**Computed formation energy and volume per atom for crystals that contain hafnium**

For 14 crystals that contain hafnium, the formation energy and volume per atom given below were calculated with PBEsol in VASP. Unlike the other columns, the mean atomic mass comes from the formula, not from the calculations.

```
crystal       structure  formation energy (eV/atom)  volume per atom (Å³)  mean atomic mass (u)
HfV2PbO6          Fm-3m                       −2.00                  10.8                 58.36
ZrHfN2O              Cm                       −2.30                  11.8                 62.75
HfVN2              R-3m                       −1.55                   9.9                 64.36
HfO2             Pca2_1                       −3.67                  10.9                 70.16
BaHf2O5            C2/m                       −3.47                  14.7                 71.79
ZrHfCN             P3m1                       −1.34                  12.1                 73.93
ZrHfPb2O6          P4mm                       −2.61                  14.2                 78.01
Hf2MoC2N           I4mm                       −0.99                  11.2                 81.83
Zr2HfSe6         I4/mmm                       −1.02                  22.9                 92.75
HfSn3Se8          I-42m                       −0.43                  24.9                 97.20
Ba2HfTiSe6        Fm-3m                       −1.51                  26.3                 97.48
Hf5As5O2           C2/m                       −1.44                  16.7                108.25
Hf3TaSiGe          Aem2                       −0.70                  17.7                136.19
HfIr2       cubic Laves                       −0.66                  16.3                187.64
```

Crystals with a larger volume per atom tend to have a higher mean atomic mass as well. Compared with HfIr2, HfSn3Se8 has a larger volume per atom (24.9 Å³ against 16.3 Å³) but a lower mean atomic mass (97.20 u against 187.64 u), contrary to the trend. Among these crystals, the volume per atom is largest for Ba2HfTiSe6 (26.3 Å³) and smallest for HfVN2 (9.9 Å³).